For 17 crystals of space group P-4m2 that contain arsenic the table gives density and lattice parameter a. The numbers were calculated with LAK, run in VASP. Mean atomic mass is read off the composition, so it is not a result of the runs.

```
crystal,density (g/cm³),a (Å),mean atomic mass (u)
In2AsN,5.9,3.972,79.64
InAsN2,5.9,3.720,54.44
B2SbAs,5.5,3.587,54.58
In2SbAs,5.2,4.564,106.58
GaInAs2,5.2,4.229,83.60
GaBAs2,5.1,3.704,57.59
Ga3InAs4,5.1,4.155,77.96
GaAs3N4,5.0,3.275,43.81
In2AsP,4.9,4.308,83.88
GaInAsP,4.8,4.147,72.61
AlInAs2,4.6,4.212,72.91
Ga2AsP,4.5,3.978,61.34
GaAlAs2,4.3,4.064,61.64
AlSbAs2,4.3,4.227,74.65
Al2SbAs,3.9,4.240,62.66
Al2AsN,3.7,3.564,35.72
Al2AsP,3.0,3.968,39.96
```

Crystals with a higher mean atomic mass tend to have a larger lattice parameter a as well, though not in every case. In2AsN breaks this: its mean atomic mass is higher than that of Al2SbAs, 79.64 u against 62.66 u, yet its lattice parameter a is smaller, 3.972 Å against 4.240 Å.